Calculated defect formation energy, maximum shift of a host atom and outward shift of the neighbours of point defects in crystals that contain oxygen

The table below lists the defect formation energy, maximum shift of a host atom and outward shift of the neighbours of 10 point defects in crystals that contain oxygen. I calculate all values with MACE-MPA-0+D3(BJ) in MACE 0.3.16.

```
crystal    crystal structure                                                                                        defect  defect formation energy (eV)  max. shift of a host atom (Å)  mean outward shift of neighbours (Å)
TiO2                I4_1/amd                                                                   O vacancy, cell of 29 atoms                         5.026                           0.25                                   0.2
Sr2PdO3                 Immm                                                    O vacancy (next to 2 Pd), cell of 29 atoms                         2.887                           0.21                                  −0.2
MgTi2CdO6                 R3                                                           Ti-on-Mg antisite, cell of 40 atoms                        −0.192                           0.11                                  −0.1
ZrHfO4                    Pc                                                                  Hf vacancy, cell of 23 atoms                        16.325                           0.81                                   0.2
ZrTiO4                 I-4m2  O vacancy (next to 2 Ti and 1 Zr), +1.6% biaxial strain in the (001) plane, cell of 29 atoms                         4.899                           0.35                                   0.3
MgO                rock salt                                                                  Mg vacancy, cell of 31 atoms                         1.700                           0.09                                   0.1
LaZnPO                P4/nmm                          O vacancy, −2.4% biaxial strain in the (001) plane, cell of 31 atoms                         5.774                           0.16                                   0.1
SnSiO4                  Cmmm                                                                  Si vacancy, cell of 23 atoms                        13.441                           0.32                                   0.2
ScAlO3                   R3c                                                           Sc-on-Al antisite, cell of 40 atoms                        −0.575                           0.14                                   0.1
Al2O3                   C2/m                                                     O vacancy (site 3 of 3), cell of 29 atoms                         8.100                           0.29                                   0.0
```

The maximum shift of a host atom ranges from 0.09 Å for the Mg vacancy in MgO up to 0.81 Å for the Hf vacancy in ZrHfO4. Crystals with a higher defect formation energy mostly have a larger maximum shift of a host atom as well, though not without exception.

Against this tendency, the Mg vacancy in MgO has a higher defect formation energy than the Sc-on-Al antisite in ScAlO3 (1.700 eV against −0.575 eV) and yet a smaller maximum shift of a host atom (0.09 Å against 0.14 Å). Another exception comes from the O vacancy in LaZnPO and the O vacancy in ZrTiO4. The defect formation energy of the O vacancy in LaZnPO is higher, at 5.774 eV compared with 4.899 eV for the O vacancy in ZrTiO4, but the O vacancy in LaZnPO still shows a maximum shift of a host atom of 0.16 Å, which is smaller than the 0.35 Å of the O vacancy in ZrTiO4.

These are neutral defects, and the energies count atoms as exchanged with the pure elements.